Calculations with VASP at the PBE+U level have now been completed for 7 crystals that contain cobalt, and the table gives their formation energy, maximum atomic spin moment, band gap on the k-point mesh and volume per atom. Gaps under 0.1 eV are given as zero.

```
crystal	formation energy (eV/atom)	max. spin moment of an atom (μB)	gap on the k-point mesh (eV)	volume per atom (Å³)
Sr3VCoO7 (Aea2)	-2.643	2.89	0.0	13.09
Co3As4O6F6 (I-43m)	-1.936	2.77	2.4	14.17
CsCoF3 (C2)	-2.636	2.80	3.1	17.45
Ca4Co2O7 (Cmce)	-2.488	2.99	1.1	12.90
SrV3CoO8 (R-3m)	-2.424	2.69	1.4	14.30
RbKCoF5 (C2/m)	-2.702	3.23	2.3	16.49
CoCuAsO4 (Cmcm)	-1.333	2.73	0.0	11.48
```

Where the maximum atomic spin moment is larger, the formation energy is usually lower. The trend does not hold for Co3As4O6F6 and SrV3CoO8. Although Co3As4O6F6 has the larger maximum atomic spin moment (2.77 μB against 2.69 μB), its formation energy is higher: -1.936 eV/atom against -2.424 eV/atom. Among these crystals, RbKCoF5 has the largest maximum atomic spin moment (3.23 μB) and SrV3CoO8 the smallest (2.69 μB).